Below are r2SCAN values of density of states near the Fermi level and substitution energy for 9 point defects in crystals that contain tantalum, all calculated with VASP.

```
crystal     crystal structure                             defect  DOS within 0.4 eV of the Fermi level (states/eV per atom)  substitution energy (eV)
Ba2NaTa3O9              P-3m1          S-doped, cell of 30 atoms                                                      0.210                     3.768
Sr6TaO8                 Fm-3m         Na-doped, cell of 30 atoms                                                      0.210                     0.060
BaSrTa2O6              P4/mmm          F-doped, cell of 40 atoms                                                      0.262                     1.752
Hf2TaNbN4               P-6m2         Na-doped, cell of 32 atoms                                                      0.282                     1.149
Ta2NbC3                 P-3m1          P-doped, cell of 24 atoms                                                      0.325                     1.732
HfTaNb2S8                   –  Se-doped, sheet, cell of 36 atoms                                                      0.367                     0.349
Ta2Si                  I4/mcm         Fe-doped, cell of 24 atoms                                                      0.542                     1.141
TaNbRu6                P4/mmm         Pd-doped, cell of 32 atoms                                                      1.035                    −0.394
Ta15W                   Pm-3m         Nb-doped, cell of 32 atoms                                                      1.207                     0.019
```

In most cases, the higher the density of states near the Fermi level, the lower the substitution energy. The trend does not hold for P-doped Ta2NbC3 and Na-doped Sr6TaO8, among others: P-doped Ta2NbC3 has the higher density of states near the Fermi level of the two (0.325 states/eV per atom against 0.210 states/eV per atom) but a higher substitution energy (1.732 eV against 0.060 eV). The 3 crystals that contain oxygen have a mean density of states near the Fermi level of 0.227 states/eV per atom, the others one of 0.626 states/eV per atom.

The energies listed are for neutral defects. Atoms removed or added are exchanged with the pure elements.